These are my PBEsol results from VASP for 10 crystals of space group I4/mmm, listing the minimum direct gap, effective electron mass, density and mean nearest-neighbour distance of each.

| crystal | minimum direct gap (eV) | electron mass (mₑ) | density (g/cm³) | mean nearest-neighbour distance (Å) |
|---|---|---|---|---|
| CsAuI3 | 0.493 | 0.15 | 6.0 | 2.9408 |
| Ba4As2O | 0.541 | 0.19 | 5.2 | 2.8892 |
| Ca4Bi2O | 1.033 | 0.20 | 5.5 | 2.6855 |
| Sc2Al2InN5 | 0.713 | 0.27 | 5.2 | 2.0339 |
| Mg3Zr2O7 | 1.266 | 0.33 | 3.9 | 2.0505 |
| La2TeS2 | 1.125 | 0.38 | 5.4 | 2.9515 |
| Sr3Zr2O7 | 3.330 | 0.51 | 5.2 | 2.1907 |
| Sr4Ti3O10 | 2.144 | 0.60 | 5.1 | 2.1002 |
| BaSe2 | 1.010 | 0.72 | 5.1 | 2.7079 |
| Zr4HfO10 | 3.422 | 0.80 | 7.2 | 2.1881 |

- Zr4HfO10 has the largest minimum direct gap in the table at 3.422 eV, and CsAuI3 has the smallest minimum direct gap at 0.493 eV.
- The effective electron mass and the minimum direct gap follow each other fairly well: a larger effective electron mass mostly means a larger minimum direct gap, with some exceptions.
- One case that doesn't fit is BaSe2 compared with Mg3Zr2O7. The effective electron mass of BaSe2 is 0.72 mₑ and that of Mg3Zr2O7 is 0.33 mₑ, but the minimum direct gap of BaSe2 (1.010 eV) is smaller than the 1.266 eV of Mg3Zr2O7.
- Averaged over the 3 crystals that contain zirconium, the minimum direct gap is 2.673 eV. For the rest it is 1.008 eV.